## Crystals that contain aluminium and their effective hole mass and minimum direct gap

This table covers 10 crystals that contain aluminium. Their effective hole mass and minimum direct gap were calculated with WC using SIESTA 5.4.2. The column of mean atomic masses is taken from the formulas and not from the calculations.

| crystal | structure | hole mass (mₑ) | minimum direct gap (eV) | mean atomic mass (u) |
|---|---|---|---|---|
| Al4SbP3 | Cm | 0.279 | 0.7 | 40 |
| Al4Sb3P | P-43m | 0.192 | 0.9 | 63 |
| Al6SbAs5 | Cm | 0.274 | 1.0 | 55 |
| Al5As3P2 | Imm2 | 0.307 | 1.4 | 42 |
| Sc5AlN6 | P-6m2 | 0.351 | 1.4 | 28 |
| ScAlIn2O6 | C2/m | 1.289 | 1.5 | 40 |
| Al5AsP4 | I-4m2 | 0.336 | 1.5 | 33 |
| ScZn2Al3O8 | R-3m | 1.348 | 3.7 | 27 |
| LaScAl2O6 | Imm2 | 1.091 | 3.7 | 33 |
| Y2ScAlO6 | R3 | 1.808 | 4.6 | 35 |

A larger minimum direct gap goes, on the whole, with a larger effective hole mass. Against the trend, Al4Sb3P combines a larger minimum direct gap than Al4SbP3 (0.9 eV versus 0.7 eV) with a smaller effective hole mass (0.192 mₑ versus 0.279 mₑ). Of the crystals listed, Y2ScAlO6 has the largest effective hole mass, 1.808 mₑ, and Al4Sb3P the smallest, 0.192 mₑ. Split by whether they contain oxygen, the crystals give mean effective hole masses of 1.384 mₑ for the 4 that do and 0.290 mₑ for the others.